We calculated the mean nearest-neighbour distance and maximum atomic spin moment of 12 crystals that contain iron with PBEsol, running the calculations in GPAW. The table gathers the results.

<table>
<tr><th>crystal</th><th>structure</th><th>mean nearest-neighbour distance (Å)</th><th>max. spin moment of an atom (μB)</th></tr>
<tr><td>MgFeTe2</td><td>P-4m2</td><td>2.65</td><td>3.1</td></tr>
<tr><td>FeNi</td><td>P4/nmm</td><td>2.45</td><td>2.4</td></tr>
<tr><td>FeMo6Se8</td><td>R-3</td><td>2.49</td><td>3.0</td></tr>
<tr><td>YFe2Ge2</td><td>I4/mmm</td><td>2.47</td><td>0.8</td></tr>
<tr><td>KFeCl3</td><td>Pnma</td><td>2.55</td><td>3.4</td></tr>
<tr><td>ScFe2</td><td>cubic Laves</td><td>2.57</td><td>1.6</td></tr>
<tr><td>FeCo4</td><td>C2/m</td><td>2.44</td><td>2.5</td></tr>
<tr><td>CaZrFe4</td><td>F-43m</td><td>2.61</td><td>1.6</td></tr>
<tr><td>TaFe3</td><td>Cu3Au type</td><td>2.57</td><td>1.1</td></tr>
<tr><td>Ti3Fe5</td><td>Im-3m</td><td>2.50</td><td>2.4</td></tr>
<tr><td>Fe3C4</td><td>Fd-3m</td><td>1.84</td><td>1.3</td></tr>
<tr><td>Fe2NiPt</td><td>Pmmm</td><td>2.49</td><td>2.7</td></tr>
</table>

Plotting mean nearest-neighbour distance against maximum atomic spin moment for these crystals would give no clear trend. Scanning the mean nearest-neighbour distance column, you will find the largest value for MgFeTe2, at 2.65 Å, and the smallest for Fe3C4, at 1.84 Å.